For 13 crystals of space group P-6m2 I calculated the bulk moduli with PBE, using the unnamed code, and the following table sets out the results. One column differs from the others: the mean atomic mass is given by the formula, not by the calculations.

```json
[
  {"crystal": "CuAuSn2", "mean atomic mass (u)": 124, "bulk modulus (GPa)": 75},
  {"crystal": "HfTaN2", "mean atomic mass (u)": 97, "bulk modulus (GPa)": 293},
  {"crystal": "Mn6PtIr", "mean atomic mass (u)": 90, "bulk modulus (GPa)": 281},
  {"crystal": "SiSn", "mean atomic mass (u)": 73, "bulk modulus (GPa)": 55},
  {"crystal": "ScCdSi", "mean atomic mass (u)": 62, "bulk modulus (GPa)": 75},
  {"crystal": "Na6BiSb", "mean atomic mass (u)": 59, "bulk modulus (GPa)": 17},
  {"crystal": "GaInAg2O4", "mean atomic mass (u)": 58, "bulk modulus (GPa)": 119},
  {"crystal": "Lu2ScAlO6", "mean atomic mass (u)": 52, "bulk modulus (GPa)": 166},
  {"crystal": "ScZnSi", "mean atomic mass (u)": 46, "bulk modulus (GPa)": 90},
  {"crystal": "AlGaIn2O6", "mean atomic mass (u)": 42, "bulk modulus (GPa)": 175},
  {"crystal": "ZnIn2SiO6", "mean atomic mass (u)": 42, "bulk modulus (GPa)": 109},
  {"crystal": "MgAl7", "mean atomic mass (u)": 27, "bulk modulus (GPa)": 67},
  {"crystal": "SiC", "mean atomic mass (u)": 20, "bulk modulus (GPa)": 192}
]
```

In this set, the bulk modulus and the mean atomic mass appear to vary independently of each other. The bulk modulus ranges from 17 GPa for Na6BiSb up to 293 GPa for HfTaN2.